### Mean nearest-neighbour distances in crystals that contain tantalum, calculated values

For 13 crystals that contain tantalum, the table gives the mean nearest-neighbour distances as calculated with PBE+D3(BJ) using VASP. The mean atomic mass is derived from the formula alone.

| crystal | structure | mean nearest-neighbour distance (Å) | mean atomic mass (u) |
|---|---|---|---|
| TaW2MoS8 | P1 | 2.408 | 75.1 |
| Ta2Re2Se3S5 | Pm | 2.435 | 94.3 |
| TaNbSe2S2 | P3m1 | 2.530 | 82.7 |
| TaMoTeS3 | P3m1 | 2.488 | 83.4 |
| TaWMo2Se8 | Cm | 2.542 | 99.0 |
| Ta4Se7O | P3m1 | 2.516 | 107.7 |
| TaWSn2S8 | Pmm2 | 2.471 | 71.6 |
| ScTaBi2Cl2 | P2/m | 2.662 | 119.1 |
| TaReMo2Te4S4 | Pm | 2.504 | 99.8 |
| YTaBr2Cl6 | P1 | 2.420 | 64.2 |
| TaSn3Te3Se5 | Pm | 2.708 | 109.6 |
| Ta3Bi3Te4Se2 | P3m1 | 2.922 | 153.2 |
| TaWTeS3 | P3m1 | 2.492 | 98.1 |

The largest mean nearest-neighbour distance is found for Ta3Bi3Te4Se2 and the smallest for TaW2MoS8, with 2.922 Å and 2.408 Å. Crystals with a larger mean nearest-neighbour distance tend to have a higher mean atomic mass, though not in every case. TaNbSe2S2 runs against this: its mean nearest-neighbour distance is larger than that of TaWTeS3 (2.530 Å against 2.492 Å), yet its mean atomic mass is lower (82.7 u against 98.1 u).